The table lists Young's modulus, Poisson's ratio and elastic constant C11 for 10 crystals of two elements, calculated with PET-OMat-S+D3(BJ) in UPET.

```
crystal	structure	Young's modulus (GPa)	Poisson's ratio	C11 (GPa)
K2Se	antifluorite	17.6	0.3536	30
K2S	antifluorite	22.7	0.3172	34
HgS	zinc blende	46.0	0.3635	68
AlAs	zinc blende	100.6	0.2705	108
In2S3	P-3m1	55.4	0.2722	114
SiSe2	CdI2 type	70.4	0.2749	142
Sc4C3	R-3m	105.4	0.3554	172
MgO	rock salt	301.2	0.1802	300
HfO2	P4_2/nmc	190.9	0.3296	381
Si3N4	I-43d	403.4	0.2414	399
```

Of all entries, Si3N4 has the highest Young's modulus, 403.4 GPa, and K2Se the lowest, 17.6 GPa. Crystals with a higher elastic constant C11 mostly have a higher Young's modulus as well. The tendency does not hold for In2S3 compared with AlAs. Although the elastic constant C11 of In2S3 is higher (114 GPa against 108 GPa), its Young's modulus, 55.4 GPa, is lower than the 100.6 GPa of AlAs. The 3 crystals that contain sulfur have a mean Young's modulus of 41.4 GPa. The others have a mean of 169.9 GPa.